## Crystals that contain aluminium and their calculated density of states near the Fermi level and elastic constant C44

The following table reports calculated density of states near the Fermi level and elastic constant C44 for 9 crystals that contain aluminium. The calculations were made with r2SCAN, and the unnamed code was used throughout.

```
crystal      structure  DOS within 0.2 eV of the Fermi level (states/eV per atom)  C44 (GPa)
TiAl2Pt        Heusler                                                      0.443      92.24
Ti2NbAl5        P4/mmm                                                      0.442     106.65
TiAlC2          P4/mmm                                                      0.518     103.01
AlCuRh    half-Heusler                                                      0.428       4.05
Zn2AlCu5        I4/mmm                                                      0.260      96.98
NbAlMoC          P-6m2                                                      0.403     151.01
AlIr2W          P4/mmm                                                      0.211     205.81
Cr2Al           I4/mmm                                                      0.779     108.19
TiAlNi2        Heusler                                                      0.817     106.43
```

The highest elastic constant C44 in the table belongs to AlIr2W (205.81 GPa). The lowest is that of AlCuRh (4.05 GPa). The values of the elastic constant C44 and those of the density of states near the Fermi level vary independently of one another, as far as this table shows. The density of states near the Fermi level of Ti2NbAl5 is 0.442 states/eV per atom, that of TiAlNi2 is 0.817 states/eV per atom, even though the two crystals hardly differ in elastic constant C44 (106.65 GPa and 106.43 GPa).